**The minimum optical phonon frequency and effective hole mass of crystals of space group Cmmm, calculated**

Listed below are 6 crystals of space group Cmmm with their minimum optical phonon frequency and effective hole mass. All values were calculated with r2SCAN+rVV10, using the unnamed code.

| crystal | min. optical phonon at Γ (cm⁻¹) | hole mass (mₑ) |
|---|---|---|
| CaZr2PbO6 | -113.3 | 0.523 |
| RbKAl2H8 | 40.3 | 0.878 |
| SrCaZr2O6 | -110.6 | 1.271 |
| SiCO4 | -712.4 | 1.667 |
| RbKAl2Br8 | -43.6 | 2.444 |
| RbKAl2Cl8 | -64.8 | 3.122 |

RbKAl2Cl8 has the largest effective hole mass in the table, at 3.122 mₑ, and CaZr2PbO6 the smallest, at 0.523 mₑ. The effective hole mass and the minimum optical phonon frequency show no obvious connection here.

A negative frequency here stands for an imaginary mode. Its presence means the structure is unstable as given. These calculations say nothing about whether each crystal can be made. Some have only ever existed on paper.